## Calculated densities of states near the Fermi level for crystals that contain boron

We ran SCAN calculations in VASP for 6 crystals that contain boron. The table shows the resulting densities of states near the Fermi level. Structure relaxation was done separately, with r2SCAN. Note on the mass column: these values come from the formulas, not from the calculations.

```
crystal    structure  mean atomic mass (u)  DOS within 0.2 eV of the Fermi level (states/eV per atom)
Re3B            Cmcm                142.36                                                      0.538
InBSb2           R3m                 92.29                                                      0.162
OsB2            Pmmn                 70.62                                                      0.180
RuB2            Pmmn                 40.90                                                      0.196
FeCoNi2B4         Pm                 34.43                                                      0.394
TiB             Pnma                 29.34                                                      0.464
```

Of all entries, Re3B has the highest density of states near the Fermi level, 0.538 states/eV per atom. InBSb2 has the lowest one, 0.162 states/eV per atom. In these crystals, mean atomic mass and density of states near the Fermi level do not appear to be related in any clear way.